Values: band gaps of 10 crystals that contain scandium, obtained from r2SCAN calculations run in VASP. The geometries come from an earlier relaxation with PBE+D3(BJ). The mean atomic mass is not a calculated result but follows from the formula.

| crystal | band gap (eV) | mean atomic mass (u) |
|---|---|---|
| ScB5N6 (P3m1) | 0.0 | 15.25 |
| ScB5N6 (P-62m) | 2.9 | 15.25 |
| Sc3B5N8 (P3m1) | 0.0 | 18.81 |
| ScAlO3 (P3m1) | 4.3 | 23.99 |
| ScBP2 (P-3m1) | 0.0 | 29.43 |
| ScGaO3 (P3m1) | 2.2 | 32.54 |
| ScInO3 (P3m1) | 1.6 | 41.55 |
| Sc2TeSe (P3m1) | 0.0 | 74.12 |
| Sc2Te3 (R-3m) | 0.5 | 94.54 |
| ScVTe4 (P-6m2) | 0.0 | 101.05 |

Replacing one element by the next in its group lowers the band gap each time: ScAlO3 4.3 eV, ScGaO3 2.2 eV, ScInO3 1.6 eV. Here mean atomic mass and band gap vary without a clear connection.